The table below lists the mean nearest-neighbour distance, effective electron mass and density of 14 crystals that contain germanium, all calculated with r2SCAN in VASP.

| crystal | mean nearest-neighbour distance (Å) | electron mass (mₑ) | density (g/cm³) |
|---|---|---|---|
| Hf4Ti2SiGeO16 (P-4m2) | 1.801 | 1.76 | 7.0 |
| GePbTeS (R3m) | 2.822 | 0.21 | 6.6 |
| HfTiGe2O6 (P4/mmm) | 2.101 | 0.28 | 6.2 |
| Ge2SnTe2Se (P3m1) | 2.821 | 0.23 | 5.9 |
| GeSnTeSe (Cm) | 2.753 | 0.18 | 5.8 |
| Cu2GePbSe2S2 (C2) | 2.375 | 1.12 | 5.8 |
| Ge2TeSe (R3m) | 2.724 | 0.24 | 5.7 |
| MgGeSnO5 (Amm2) | 1.934 | 0.30 | 5.2 |
| CsGeI3 (cubic perovskite) | 3.210 | 0.10 | 4.7 |
| MgZnGeO4 (Cm) | 1.811 | 0.32 | 4.5 |
| MgGeSb2 (I-42d) | 2.697 | 0.07 | 4.5 |
| Si9Ge (R3m) | 2.357 | 0.26 | 2.7 |
| KGeAsO (R3m) | 2.098 | 0.42 | 2.6 |
| Si2GeSnS8 (P3) | 2.150 | 0.33 | 2.2 |

In this set, no crystal has a mean nearest-neighbour distance above that of CsGeI3 (3.210 Å), and none has one below that of Hf4Ti2SiGeO16 (1.801 Å). On the whole, the effective electron mass decreases as the mean nearest-neighbour distance increases. Check Cu2GePbSe2S2 and MgGeSnO5 for yourself. Cu2GePbSe2S2 has the larger mean nearest-neighbour distance (2.375 Å, against 1.934 Å for MgGeSnO5), yet its effective electron mass (1.12 mₑ) is larger than that of MgGeSnO5 (0.30 mₑ).